I calculated the Debye temperature, density and shear modulus of 12 crystals that contain lithium with PET-MAD-S 1.6, using UPET, and the table lists the results. I did not calculate the mean atomic mass: it follows from the formula alone.

| crystal | structure | elastic Debye temperature (K) | density (g/cm³) | mean atomic mass (u) | shear modulus (GPa) |
|---|---|---|---|---|---|
| LiZnN | P-43m | 613.9 | 4.772 | 28.78 | 77.2 |
| SrLiN | P4_2/mmc | 385.0 | 3.333 | 36.19 | 31.0 |
| Li2In2SeS3 | C2 | 252.2 | 3.678 | 52.33 | 17.4 |
| Li4GeCS6 | Cm | 283.7 | 2.113 | 25.40 | 11.3 |
| LiGaSe2 | I-42d | 244.1 | 4.161 | 58.65 | 18.4 |
| LiAgF2 | Cm | 255.8 | 5.468 | 38.20 | 16.2 |
| LiInTe2 | P3m1 | 143.1 | 4.765 | 94.24 | 9.0 |
| CaLiIn2 | F-43m | 115.8 | 4.822 | 69.16 | 4.7 |
| LiSc | CsCl type | 399.1 | 2.031 | 25.95 | 22.3 |
| Li3AuBr4 | I4/mmm | 195.1 | 5.040 | 67.18 | 13.6 |
| Li4La4Si5Ge | Cm | 359.3 | 4.448 | 56.89 | 40.5 |
| NaLi2Si | I4/mmm | 482.9 | 1.576 | 16.24 | 22.6 |

I see a general tendency for the mean atomic mass to be lower in crystals whose Debye temperature is higher. LiZnN has a higher Debye temperature than Li4GeCS6 (613.9 K against 283.7 K), yet its mean atomic mass is higher: 28.78 u against 25.40 u. Among the crystals that contain indium, 3 in all, the Debye temperature averages 170.4 K. The remaining crystals average 357.7 K. Calculations of this kind do not show whether all of these crystals can be made, and some of them exist only on paper.